**Crystals with the half-Heusler structure: linear thermal expansion coefficient at 300 K, elastic constant C44 and entropy at 298 K**

We calculated the linear thermal expansion coefficient at 300 K, elastic constant C44 and entropy at 298 K of 16 crystals with the half-Heusler structure with PBEsol, using VASP, and the results are listed below.

| crystal | linear thermal expansion at 300 K (×10⁻⁶/K) | C44 (GPa) | entropy at 298 K (J/(K·mol of atoms)) |
|---|---|---|---|
| TiNiSn | 8.5 | 71 | 29 |
| PtIrSi | 6.3 | 68 | 29 |
| LuPdSb | 10.0 | 56 | 39 |
| NaAlGe | 17.3 | 29 | 30 |
| MgNiBi | 15.1 | 37 | 36 |
| CaAuAs | 19.4 | 19 | 42 |
| MgNiP | 16.4 | 38 | 27 |
| ScPdSb | 9.6 | 60 | 34 |
| TaRuSb | 5.7 | 77 | 32 |
| ZrPdSi | 7.0 | 76 | 28 |
| ZrNiSn | 8.1 | 72 | 31 |
| AlGaAu | 11.9 | 40 | 35 |
| CoPtSi | 7.2 | 61 | 27 |
| InNiBi | 16.0 | 22 | 44 |
| HfNiSn | 7.9 | 79 | 33 |
| PtRhSi | 6.9 | 58 | 28 |

If you compare pairs of crystals, the one with the larger linear thermal expansion coefficient at 300 K mostly has the lower elastic constant C44. The tendency does not hold for TiNiSn and PtRhSi. The linear thermal expansion coefficient at 300 K of TiNiSn is 8.5 ×10⁻⁶/K and that of PtRhSi is 6.9 ×10⁻⁶/K, but the elastic constant C44 of TiNiSn (71 GPa) is higher than that of PtRhSi (58 GPa). Likewise, HfNiSn and PtIrSi do not follow the pattern. Although the linear thermal expansion coefficient at 300 K of HfNiSn (7.9 ×10⁻⁶/K) is larger than that of PtIrSi (6.3 ×10⁻⁶/K), the elastic constant C44 of HfNiSn (79 GPa) is higher than that of PtIrSi (68 GPa). Replacing one element by the next heavier member of its group lowers the linear thermal expansion coefficient at 300 K at each step: TiNiSn 8.5 ×10⁻⁶/K, ZrNiSn 8.1 ×10⁻⁶/K, HfNiSn 7.9 ×10⁻⁶/K. The mean linear thermal expansion coefficient at 300 K is 6.8 ×10⁻⁶/K for the 4 crystals that contain silicon and 12.2 ×10⁻⁶/K for all others. CaAuAs comes out on top in linear thermal expansion coefficient at 300 K, at 19.4 ×10⁻⁶/K, while TaRuSb sits at the bottom with 5.7 ×10⁻⁶/K.